**Computed effective electron mass and minimum direct gap across sheets that contain sulfur**

For 8 sheets that contain sulfur, the effective electron mass and minimum direct gap were calculated with r2SCAN+rVV10 using VASP 6.6.1. The results are given below. The geometries used here had been relaxed with r2SCAN+D3(BJ).

| crystal | form | electron mass (mₑ) | minimum direct gap (eV) |
|---|---|---|---|
| InS | 3 layers | 0.219 | 1.645 |
| Ga4SeS3 | 3 layers | 0.245 | 2.100 |
| WSeS | single layer | 0.309 | 1.826 |
| W2SeS3 | 2 layers | 0.309 | 1.821 |
| WMoS4 | single layer | 0.383 | 1.860 |
| Hf2Se3S | 3 layers | 0.387 | 0.943 |
| WMo3S8 | 2 layers | 0.419 | 1.765 |
| PtSn2S6 | single layer | 0.746 | 2.221 |

PtSn2S6 shows the largest effective electron mass, 0.746 mₑ, while InS shows the smallest effective electron mass, 0.219 mₑ. Sorting by the effective electron mass does not bring the minimum direct gap into any recognizable order.